We report the density and effective hole mass of 14 crystals that contain phosphorus, calculated at the PBE level with VASP 6.6.1.

| crystal | structure | density (g/cm³) | hole mass (mₑ) |
|---|---|---|---|
| AlP3O9 | Cc | 2.772 | 3.0 |
| Zr2As3PS12 | Pm | 2.704 | 0.9 |
| TiSnP2N6 | Imm2 | 3.812 | 0.9 |
| Ba3ZnP2O | P4/mmm | 4.130 | 0.4 |
| MgSiP2 | I-42d | 2.244 | 0.3 |
| Al3AsP2 | Cc | 2.778 | 0.3 |
| Al3Ga2Sb2As2P | Cm | 4.201 | 0.3 |
| Al2GaAs2P | Imm2 | 3.721 | 0.2 |
| Al2GaAsP2 | P3m1 | 3.317 | 0.2 |
| AlGaAsP | R3m | 3.786 | 0.2 |
| Ga3In2P5 | I-4m2 | 4.288 | 0.2 |
| Ga7InAs3P5 | Cm | 4.519 | 0.1 |
| AlIn3As2P2 | P1 | 4.595 | 0.1 |
| Ga3As2P | I-4m2 | 4.749 | 0.1 |

The density ranges from 2.244 g/cm³ for MgSiP2 to 4.749 g/cm³ for Ga3As2P. Crystals with a larger effective hole mass tend to have a lower density. An exception appears for Ba3ZnP2O and Al2GaAsP2, where Ba3ZnP2O has the larger effective hole mass (0.4 mₑ against 0.2 mₑ) but a higher density (4.130 g/cm³ against 3.317 g/cm³). For the 3 crystals that contain indium, the density averages 4.467 g/cm³. The other crystals average 3.474 g/cm³.